Volume per atom and Grüneisen parameter computed for a set of crystals that contain potassium

For 15 crystals that contain potassium, the volume per atom and Grüneisen parameter were calculated with PET-OMAD-S using UPET, and the results are given below.

```
crystal	structure	volume per atom (Å³)	Grüneisen parameter at 300 K
K4TeSe	P4/mmm	40.3	1.398
K8Te3Se	Pm-3m	42.2	1.174
K5Na3S4	P-43m	29.4	1.496
K4BrCl3	Pm-3m	31.7	1.664
RbK3F4	Pm-3m	19.7	1.592
K8Se3S	Pm-3m	35.7	1.513
K3LaY2Te6	C2/m	35.4	1.426
K2MgZnF6	Fm-3m	13.0	1.404
CsK3Br4	Pm-3m	38.8	1.659
CsK3Cl4	Pm-3m	33.9	1.630
KNa3Mg4Sb4	I4mm	28.1	1.548
RbKMg2F6	Fm-3m	13.1	1.497
CsK3F4	Pm-3m	21.2	1.574
K2AgP	Cmcm	27.3	1.393
KMgH3	cubic perovskite	12.6	0.892
```

At 1.664, K4BrCl3 showed the largest Grüneisen parameter of the table. KMgH3 showed the smallest Grüneisen parameter, at 0.892. In these results, Grüneisen parameter and volume per atom did not appear to be related in any clear way. For CsK3F4 1.574, CsK3Cl4 1.630, CsK3Br4 1.659, in which one element moved down its group, the Grüneisen parameter went up at every step.